Listed below are the minimum direct gaps of 8 crystals that contain cadmium. The numbers come from calculations with DD-RSH-CAM as the method and the unnamed code as the code. All calculations start from structures that were relaxed earlier with r2SCAN. The column of mean atomic mass comes from the formula, not from the calculations.

| crystal | structure | minimum direct gap (eV) | mean atomic mass (u) |
|---|---|---|---|
| ZnCd2C3N6 | C2/m | 4.687 | 34.19 |
| MgCdO2 | I-42d | 4.016 | 42.18 |
| SrCd2O3 | Immm | 2.962 | 60.07 |
| HfCdO3 | R-3 | 6.033 | 67.78 |
| MgCdSe2 | I-42d | 3.109 | 73.66 |
| CdSe | R3m | 1.902 | 95.69 |
| MgCdTe2 | I-42d | 2.780 | 97.98 |
| CdTe | R3m | 1.817 | 120.00 |

Crystals with a larger minimum direct gap tend to have a lower mean atomic mass. The tendency does not hold for HfCdO3 compared with MgCdO2. With 6.033 eV its minimum direct gap is larger than the 4.016 eV of MgCdO2, while its mean atomic mass of 67.78 u is higher than 42.18 u. For the 3 crystals that contain oxygen, the minimum direct gap averages 4.337 eV. The others average 2.859 eV. No crystal here exceeds HfCdO3 in minimum direct gap, which reaches 6.033 eV, and none falls below CdTe, which comes to 1.817 eV.